### Results for crystals of two elements: Young's modulus and Fermi velocity

The following table gives the Young's modulus and Fermi velocity of 10 crystals of two elements, as calculated in the unnamed plane-wave code with PBEsol.

| crystal | Young's modulus (GPa) | mean Fermi velocity (×10⁵ m/s) |
|---|---|---|
| PtAs (NiAs type) | 76 | 6.84 |
| PtSb (NiAs type) | 97 | 7.65 |
| PtSn (NiAs type) | 129 | 9.82 |
| Al2Co (antifluorite) | 138 | 5.67 |
| Ta3Nb (Fm-3m) | 171 | 5.66 |
| NbMo (CsCl type) | 234 | 8.69 |
| TaPt (P4/nmm) | 239 | 5.17 |
| TaIr (P4/mmm) | 321 | 6.48 |
| WMo (P4/nmm) | 364 | 5.06 |
| W3Mo (Fm-3m) | 386 | 5.61 |

In most cases, a higher Fermi velocity goes together with a lower Young's modulus. One exception: PtSn has a higher Fermi velocity than PtAs (9.82 ×10⁵ m/s against 6.84 ×10⁵ m/s), while the Young's modulus of PtSn is higher (129 GPa against 76 GPa). The highest Young's modulus in the table belongs to W3Mo (386 GPa), and the lowest belongs to PtAs (76 GPa).